The table below gives the formation energy, density and minimum direct gap of 6 crystals that contain chlorine. I calculated all values with optB88-vdW in VASP.

| crystal | formation energy (eV/atom) | density (g/cm³) | minimum direct gap (eV) |
|---|---|---|---|
| InCuBrCl (Amm2) | -0.6636 | 4.772 | 0.5 |
| InAgBrCl (Amm2) | -0.7436 | 5.078 | 1.9 |
| Tl2BrCl (P4/mmm) | -1.1268 | 7.239 | 1.9 |
| K2BrCl (P4/mmm) | -2.0966 | 2.807 | 4.4 |
| Rb2BrCl (P4/mmm) | -2.1244 | 3.702 | 4.4 |
| Cs2BrCl (P4/mmm) | -2.1824 | 4.282 | 4.7 |

A larger minimum direct gap usually goes with a lower formation energy in this table. The minimum direct gap is largest for Cs2BrCl and smallest for InCuBrCl, with values of 4.7 eV and 0.5 eV.